For this exercise we calculated the density, minimum optical phonon frequency and maximum zone-centre phonon frequency without LO shift of 13 crystals that contain indium with PET-OMAD-S, using UPET, and collected the results in the table. The mean atomic mass is included for comparison. It is taken from the formula and does not depend on the calculations.

```
crystal	structure	density (g/cm³)	mean atomic mass (u)	min. optical phonon at Γ (cm⁻¹)	max. phonon at Γ, no LO shift (cm⁻¹)
Sc4InBN6	Cm	4.8	32.46	-386.3	1145
Be3In	P-6m2	4.5	35.46	84.8	591
LiInO	P4/mmm	5.8	45.92	139.4	350
Al2In2P3N	Pmm2	4.1	48.82	65.2	627
Sc6InB2Sb	P4/mmm	4.5	52.79	84.9	536
AlInSe2	I4/mcm	5.2	74.94	-109.4	234
GaIn2BAs4	I-4	5.7	76.23	60.2	561
AlIn4BAs6	C222	5.4	78.88	48.6	499
Ga4In3As7	R3m	5.4	81.99	26.5	257
GaInSbAs	Pmm2	5.6	95.31	49.7	219
Ga2InSb2As	I-4m2	5.6	95.45	38.5	226
AlIn3Sb3P	Pmm2	5.2	95.96	37.2	315
GaInPt	half-Heusler	10.7	126.54	133.0	160
```

Of the crystals in the table, Sc4InBN6 has the highest maximum zone-centre phonon frequency without LO shift, 1145 cm⁻¹, and GaInPt has the lowest, 160 cm⁻¹. Crystals with a higher maximum zone-centre phonon frequency without LO shift mostly have a lower mean atomic mass, although this is a tendency rather than a strict rule. A counterexample is found in GaIn2BAs4 and LiInO: 561 cm⁻¹ against 350 cm⁻¹ in maximum zone-centre phonon frequency without LO shift, so GaIn2BAs4 has the higher maximum zone-centre phonon frequency without LO shift, but 76.23 u against 45.92 u in mean atomic mass, so its mean atomic mass is higher. One more exception: the maximum zone-centre phonon frequency without LO shift is higher for AlIn4BAs6 (499 cm⁻¹) than for AlInSe2 (234 cm⁻¹), but the mean atomic mass of AlIn4BAs6, 78.88 u, is higher than the 74.94 u found for AlInSe2. Averaged over the 4 crystals that contain boron, the maximum zone-centre phonon frequency without LO shift is 685 cm⁻¹. For the remaining crystals the average is 331 cm⁻¹.

The phonon frequencies listed here include negative numbers. These should be read as imaginary frequencies, which mean that this form of the structure is not stable.